Here are the calculated minimum direct gaps for 14 crystals of three elements, obtained with LDA+SOC in GPAW. The crystal structures had been relaxed with PBEsol before these calculations. Unlike the other columns, the mean atomic mass follows directly from the formula.

| crystal | structure | minimum direct gap (eV) | mean atomic mass (u) |
|---|---|---|---|
| LiInTe2 | I-42d | 1.0 | 94.24 |
| ScAuSi | half-Heusler | 1.4 | 90.00 |
| YNiSb | half-Heusler | 1.1 | 89.79 |
| LiGaTe2 | I-42d | 1.4 | 82.97 |
| HfTiS4 | I-4 | 1.9 | 59.10 |
| Zn3CdS4 | Pm | 1.5 | 54.60 |
| TiSnS4 | I-4 | 1.1 | 49.14 |
| Cs2TiF6 | P-3m1 | 5.0 | 47.52 |
| ScInN2 | P4/mmm | 0.9 | 46.95 |
| BaTiO3 | cubic perovskite | 1.8 | 46.64 |
| ZrTiS4 | I-4 | 1.8 | 44.56 |
| LiLuF4 | I4_1/a | 6.6 | 42.98 |
| LiLuF4 | P2/c | 6.2 | 42.98 |
| InAlN2 | P4/mmm | 2.4 | 42.45 |

The minimum direct gap and the mean atomic mass mostly run opposite: where the minimum direct gap is larger, the mean atomic mass tends to be lower. ScAuSi and ScInN2 go against this. The minimum direct gap of ScAuSi is larger (1.4 eV against 0.9 eV), but its mean atomic mass is higher (90.00 u against 46.95 u).

Cs2TiF6 and ZrTiS4 do not fit the tendency either. With 5.0 eV, the minimum direct gap of Cs2TiF6 is larger than the 1.8 eV of ZrTiS4, but the mean atomic mass of Cs2TiF6 is higher, at 47.52 u against 44.56 u. Split the table by whether the crystals contain fluorine: the 3 that do average 5.9 eV in minimum direct gap, the others 1.5 eV. Of the crystals in the table, LiLuF4 (I4_1/a) has the largest minimum direct gap, 6.6 eV, and ScInN2 the smallest minimum direct gap, 0.9 eV.